**Crystals of space group Pm: formation energy, shear modulus and Poisson's ratio**

UPET 0.3.1 calculations with PET-MAD-S 1.6+D3(BJ) supplied the formation energy, shear modulus and Poisson's ratio of the 10 crystals of space group Pm tabulated below. The mean atomic mass is not a calculated result. It follows from the chemical formula.

| crystal | formation energy (eV/atom) | shear modulus (GPa) | mean atomic mass (u) | Poisson's ratio |
|---|---|---|---|---|
| Ga4AsP3 | −0.4837 | 48.03 | 55.84 | 0.244 |
| Al4AsP3 | −0.6766 | 46.38 | 34.47 | 0.258 |
| NbReMo2S8 | −1.0288 | 36.46 | 60.62 | 0.225 |
| Mo4Te2Se3S3 | −0.7329 | 34.71 | 81.01 | 0.191 |
| Y4AlGa3N8 | −1.2136 | 33.11 | 43.99 | 0.372 |
| In4AsP3 | −0.3531 | 28.64 | 78.39 | 0.307 |
| Sn4SeS7 | −0.5792 | 22.18 | 64.85 | 0.263 |
| ZrHf3Te3Se5 | −1.3511 | 20.66 | 117.03 | 0.220 |
| Bi3SbTe3Se3 | −0.3073 | 17.34 | 136.84 | 0.272 |
| Sb4Te2SeS3 | −0.2001 | 13.72 | 91.74 | 0.251 |

Crystals with a higher mean atomic mass tend to have a lower shear modulus. Against the trend, NbReMo2S8 combines a higher mean atomic mass than Y4AlGa3N8 (60.62 u versus 43.99 u) with a higher shear modulus (36.46 GPa versus 33.11 GPa). Down one group of the periodic table, with only one element changed, the shear modulus does not change in one direction: Al4AsP3 46.38 GPa, Ga4AsP3 48.03 GPa, In4AsP3 28.64 GPa.